Computed work function and surface energy for films with (001) faces

Below are work function and surface energy of 20 films with (001) faces, calculated with PBEsol using VASP.

| crystal | crystal structure | film | work function (eV) | surface energy (J/m²) |
|---|---|---|---|---|
| NiAs2(001) | Pnnm | 7.1 Å | 4.904 | 1.2 |
| In(001) | I4/mmm | 10.8 Å | 4.057 | 0.6 |
| TiN(001) | rock salt | 4.2 Å | 2.626 | 1.6 |
| NbC(001) | rock salt | 6.7 Å | 3.590 | 1.7 |
| Al4Cu(001) | I4/m | 7.9 Å | 4.324 | 1.1 |
| AgAu2Sn(001) | Cmcm | 4.9 Å | 4.600 | 0.7 |
| Pb(001) | fcc | 7.4 Å | 3.825 | 0.5 |
| RhAs2(001) | P2_1/c | 8.4 Å | 4.905 | 1.2 |
| PdSeS(001) | P2_1/c | 5.7 Å | 4.865 | 0.6 |
| NiSbSe(001) | P2_13 | 6.0 Å | 4.591 | 0.7 |
| Co2MoB4(001) | Immm | 6.2 Å | 5.169 | 2.7 |
| TiC(001) | rock salt | 17.2 Å | 4.605 | 1.9 |
| Ti3Nb2N5(001) | Immm | 22.8 Å | 3.536 | 2.8 |
| Ta2B(001) | Pbcn | 5.6 Å | 4.332 | 3.0 |
| Al2Ga(001) | C2/c | 6.9 Å | 4.038 | 0.8 |
| AuSn4(001) | Ccce | 13.0 Å | 4.298 | 0.6 |
| HfPtSi(001) | Pnma | 15.0 Å | 4.241 | 2.6 |
| WMoC(001) | P2_12_12 | 6.0 Å | 4.455 | 3.6 |
| WSiGe(001) | Cmcm | 4.6 Å | 4.707 | 2.1 |
| GaP(001) | rock salt | 10.2 Å | 4.680 | 0.5 |

There is no clear relation between the surface energy and the work function in this table. The 3 crystals that contain carbon have a mean surface energy of 2.4 J/m², the others 1.4 J/m².